The maximum gap near the Fermi level and substitution energy in the following table are calculated values. They were obtained with PBEsol in Quantum ESPRESSO for 9 nitrogen-doped crystals.

```
crystal    crystal structure                                                               defect  max. gap near the Fermi level (eV)  substitution energy (eV)
VZn2AsO7                  Cm                                            N-doped, cell of 33 atoms                               1.556                     4.698
Al2O3                    R3m                                            N-doped, cell of 35 atoms                               2.936                     5.628
ZnS                 wurtzite                                            N-doped, cell of 36 atoms                               2.023                     3.023
MgZn5O6                 P3m1                                            N-doped, cell of 36 atoms                               0.773                     4.394
PtS                 P4_2/mmc   N-doped, +1.5% biaxial strain in the (001) plane, cell of 32 atoms                               0.550                     3.220
La2O3                  P-3m1  N-doped, +1.5% biaxial strain in the (0001) plane, cell of 30 atoms                               2.422                     5.221
AlGa2InP4              P-4m2                                            N-doped, cell of 32 atoms                               0.720                     0.268
SiGeO4                  Cmmm                                            N-doped, cell of 24 atoms                               2.276                     4.332
NaInRe2O8                I-4                                            N-doped, cell of 24 atoms                               0.648                     3.218
```

With 2.936 eV, the maximum gap near the Fermi level of N-doped Al2O3 is the largest in this table. The maximum gap near the Fermi level of N-doped PtS, 0.550 eV, is the smallest. If you compare the substitution energy and the maximum gap near the Fermi level column, you will see that a higher substitution energy mostly goes with a larger maximum gap near the Fermi level. One exception is N-doped VZn2AsO7, whose substitution energy of 4.698 eV is higher than the 4.332 eV of N-doped SiGeO4, whilst its maximum gap near the Fermi level, 1.556 eV, is smaller than 2.276 eV. The tendency is broken once more by N-doped MgZn5O6 and N-doped ZnS. Although the substitution energy of N-doped MgZn5O6 is higher (4.394 eV against 3.023 eV), the maximum gap near the Fermi level of N-doped MgZn5O6 is smaller, with 0.773 eV against 2.023 eV. A close substitution energy does not mean a close maximum gap near the Fermi level. For N-doped MgZn5O6, the substitution energy is 4.394 eV and the maximum gap near the Fermi level 0.773 eV, for N-doped SiGeO4 the substitution energy is 4.332 eV and the maximum gap near the Fermi level 2.276 eV.

The defect energies are for neutral defects, with atoms exchanged with the pure elements.